## Computed densities of states near the Fermi level for crystals of four elements

The table below lists the densities of states near the Fermi level of 15 crystals of four elements, calculated with PBE in GPAW 26.7.0. The geometries had been optimized with rev-vdW-DF2 prior to the calculations reported here. The mean atomic mass follows from the chemical formula, so it does not depend on the calculations.

| crystal | structure | mean atomic mass (u) | DOS within 0.2 eV of the Fermi level (states/eV per atom) |
|---|---|---|---|
| ScGaB2N4 | P3m1 | 24 | 0.60 |
| Al2B2AsN3 | Pmm2 | 24 | 0.22 |
| ScGe2SbO5 | P3m1 | 44 | 0.23 |
| CuGe2SnO5 | P3m1 | 45 | 0.25 |
| HfSi3Ge2C2 | P3m1 | 54 | 0.33 |
| ZnGeSeS | Amm2 | 62 | 0.30 |
| MoSnSe2S2 | Cm | 73 | 0.36 |
| NbMoSnSe6 | P3m1 | 87 | 0.41 |
| GaInSbBr | P3m1 | 97 | 0.26 |
| TaMoSnSe6 | P3m1 | 97 | 0.39 |
| CdPbSeS | Amm2 | 108 | 0.11 |
| InGe2SbTe5 | P3m1 | 113 | 0.33 |
| HfMoTe3S | P3m1 | 115 | 0.33 |
| NbReTe2Se2 | P2/m | 115 | 0.42 |
| InGe2BiTe5 | P3m1 | 123 | 0.31 |

Knowing the density of states near the Fermi level of a crystal in this table gives no clear indication of its mean atomic mass. The density of states near the Fermi level ranges from 0.11 states/eV per atom for CdPbSeS to 0.60 states/eV per atom for ScGaB2N4. These calculations leave open whether every crystal listed can be made, and several exist only on paper.